For 10 single layers that contain hydrogen, the band gap and energy above the bulk were calculated in VASP 6.6.1 at the PBE+D3(BJ) level and are listed below.

<table>
<tr><th>crystal</th><th>band gap (eV)</th><th>energy above the bulk (J/m²)</th></tr>
<tr><td>Li3AuH4O4</td><td>1.05</td><td>1.15</td></tr>
<tr><td>Mg4H2O5</td><td>2.63</td><td>0.75</td></tr>
<tr><td>Mg2H2O3</td><td>2.70</td><td>0.56</td></tr>
<tr><td>MnSnH3</td><td>0.00</td><td>0.55</td></tr>
<tr><td>CdH2O2</td><td>2.27</td><td>0.53</td></tr>
<tr><td>Ga3P3H2</td><td>1.39</td><td>0.34</td></tr>
<tr><td>CaHBr</td><td>4.23</td><td>0.32</td></tr>
<tr><td>H6CNF</td><td>4.90</td><td>0.28</td></tr>
<tr><td>ZrV2H2O6</td><td>2.76</td><td>0.25</td></tr>
<tr><td>HC</td><td>3.44</td><td>0.22</td></tr>
</table>

Where band gap is larger, energy above the bulk is usually lower. Compare Mg2H2O3 with Ga3P3H2. The band gap of Mg2H2O3 is larger (2.70 eV against 1.39 eV), yet its energy above the bulk (0.56 J/m²) is higher than that of Ga3P3H2 (0.34 J/m²). Comparing Mg4H2O5 with MnSnH3 gives another exception. The band gap is larger for Mg4H2O5 (2.63 eV, compared with 0.00 eV for MnSnH3), yet the energy above the bulk of Mg4H2O5 is higher (0.75 J/m², compared with 0.55 J/m² for MnSnH3). Band gap ranges from 0.00 eV for MnSnH3 up to 4.90 eV for H6CNF.